# Computed electron affinity and band gap for films that contain aluminium

The electron affinity and band gap of 7 films that contain aluminium are listed in the table below. All values were calculated with HSEsol in VASP. Prior to these calculations, the structures were relaxed with HSE06.

```
crystal          crystal structure    film  electron affinity (eV)  band gap (eV)
CaAl2O4(010)                P2_1/m   9.4 Å                     1.0          5.407
ZnAlNO(100)                 Pca2_1  13.7 Å                     3.3          2.963
NbAlO4(010)               P2_12_12   4.9 Å                     3.5          4.131
Al4GaAsP4(010)                  Cm   3.9 Å                     3.6          2.821
InAlN2(010)                 Pna2_1  13.3 Å                     3.8          2.472
Al2CuAgTe4(100)              I-42m   9.1 Å                     4.2          1.385
Al4Sb2AsP(010)                  Cm   6.2 Å                     4.9          0.722
```

In most cases, the band gap is smaller where the electron affinity is larger. Counter to the trend, NbAlO4(010) shows a band gap of 4.131 eV, which is larger than the 2.963 eV found for ZnAlNO(100), even though NbAlO4(010) has the larger electron affinity (3.5 eV against 3.3 eV). The 3 crystals that contain oxygen have a mean band gap of 4.167 eV, compared with 1.850 eV for the remaining crystals. Values of the band gap range from 0.722 eV for Al4Sb2AsP(010) to 5.407 eV for CaAl2O4(010).